**Results for point defects in crystals that contain lithium: maximum atomic spin moment and gap between filled and empty levels**

We calculated maximum atomic spin moment and gap between filled and empty levels for 15 point defects in crystals that contain lithium with PBE. CP2K was used for all runs. The results are listed below. The geometries used here come from a prior PBEsol relaxation.

| crystal | crystal structure | defect | max. spin moment of an atom (μB) | gap between filled and empty levels (eV) |
|---|---|---|---|---|
| Li2VAlO4 | Pmmn | V-on-Li antisite, cell of 32 atoms | 2.475 | 0.135 |
| LiH2N | I-4 | H vacancy (site 1 of 2), cell of 31 atoms | 0.949 | 0.928 |
| LiI | wurtzite | Se-doped, cell of 36 atoms | 0.824 | 0.442 |
| LiMgVO4 | Cmcm | Cd-doped, cell of 28 atoms | 0.609 | 0.105 |
| Li6MgCl8 | Fm-3m | Cl vacancy (5-fold site), cell of 29 atoms | 0.533 | 0.411 |
| LiCl | Immm | Cl interstitial, +1.6% biaxial strain in the (110) plane, cell of 33 atoms | 0.431 | 0.742 |
| Li8SnO6 | R-3 | 6.25% Pb | 0.387 | 0.384 |
| BaLi4P2 | I4_1/amd | Ba vacancy, cell of 27 atoms | 0.347 | 0.000 |
| Na3Li3I2Cl4 | P2/m | Cl vacancy (site 2 of 2), cell of 23 atoms | 0.312 | 0.000 |
| Li6ZnCl8 | Fm-3m | Cl vacancy (6-fold site), cell of 29 atoms | 0.236 | 0.190 |
| Li2AlInS4 | I-4 | Li vacancy (site 2 of 2), cell of 31 atoms | 0.223 | 0.000 |
| LiBO2 | I-42d | 25% Zn | 0.176 | 0.000 |
| Li2TaNbO6 | R3 | F interstitial, cell of 41 atoms | 0.153 | 0.000 |
| NaLiTaNbO6 | R3 | Li vacancy, cell of 39 atoms | 0.097 | 0.000 |
| LiGaS2 | P3m1 | Li-on-Ga antisite, cell of 36 atoms | 0.000 | 0.000 |

The maximum atomic spin moment and the gap between filled and empty levels tend to increase together in this table. Compare the V-on-Li antisite in Li2VAlO4 with the Cl interstitial in LiCl. The maximum atomic spin moment is 2.475 μB for the V-on-Li antisite in Li2VAlO4 and 0.431 μB for the Cl interstitial in LiCl. The gap between filled and empty levels is 0.135 eV for the V-on-Li antisite in Li2VAlO4 and 0.742 eV for the Cl interstitial in LiCl, so the V-on-Li antisite in Li2VAlO4 has the smaller gap between filled and empty levels despite its larger maximum atomic spin moment. The same happens for Cd-doped LiMgVO4 and Li8SnO6 with 6.25% Pb. Of the two, Cd-doped LiMgVO4 has the larger maximum atomic spin moment (0.609 μB vs. 0.387 μB). Its gap between filled and empty levels is still smaller (0.105 eV vs. 0.384 eV).